Collected below are the work function and density of states near the Fermi level of 12 films with (001) faces, obtained from r2SCAN calculations carried out with VASP. Geometries were taken from an earlier relaxation with PBEsol.

| crystal | crystal structure | film | work function (eV) | DOS within 0.2 eV of the Fermi level (states/eV per atom) |
|---|---|---|---|---|
| Pt2Ru3(001) | – | 9 Å, Pt at the surface | 5.4 | 1.0 |
| TaW2(001) | Fmmm | 6.7 Å | 5.0 | 0.8 |
| Pd4Se(001) | P-42_1c | 5.6 Å | 5.0 | 0.8 |
| NiS(001) | rock salt | 14.0 Å | 5.3 | 0.8 |
| MoSiAs(001) | – | 8 Å, As at the surface | 4.8 | 0.6 |
| CoWP(001) | Pnma | 13.4 Å | 4.3 | 0.6 |
| WMo2Ge(001) | – | 10 Å, Ge at the surface | 4.6 | 0.5 |
| ZrTi4N5(001) | Immm | 22.7 Å | 2.9 | 0.4 |
| Ti4VCN4(001) | Immm | 22.3 Å | 3.2 | 0.4 |
| ZrSi2(001) | Cmcm | 9.1 Å | 4.4 | 0.4 |
| NiSi(001) | Pmmn | 18.7 Å | 4.6 | 0.3 |
| Hf3C2N(001) | I4/mmm | 13.7 Å | 3.1 | 0.2 |

The work function ranges from 2.9 eV for ZrTi4N5(001) to 5.4 eV for Pt2Ru3(001). A larger work function generally goes along with a higher density of states near the Fermi level in this table. A comparison of NiSi(001) with CoWP(001) runs the other way. With 4.6 eV against 4.3 eV, the work function of NiSi(001) is larger, while its density of states near the Fermi level, 0.3 states/eV per atom against 0.6 states/eV per atom, is lower. Of the crystals listed, 3 contain nitrogen. Their mean work function is 3.1 eV, against 4.8 eV for the remainder.